## Crystals of space group P4/mmm that contain mercury and their band gap and maximum atomic spin moment

The following table gathers calculated band gap and maximum atomic spin moment for 6 crystals of space group P4/mmm that contain mercury. The calculations were performed in CP2K 2026.2 at the PBE level. The calculations start from structures that had been relaxed with PBEsol.

```
crystal,band gap (eV),max. spin moment of an atom (μB)
Ca2CrHgS4,0.354,3.57
Sr2CrHgS4,0.568,3.66
Ba2CrHgS4,0.760,3.75
Ba2FeHgS4,0.000,2.98
CrHgPb2S4,0.000,3.67
MnHg3,0.000,4.50
```

Knowing the maximum atomic spin moment of a crystal in this set would tell one little about its band gap. A steady rise in maximum atomic spin moment is seen in the series Ca2CrHgS4 3.57 μB, Sr2CrHgS4 3.66 μB, Ba2CrHgS4 3.75 μB, where only one element changes, moving down its group.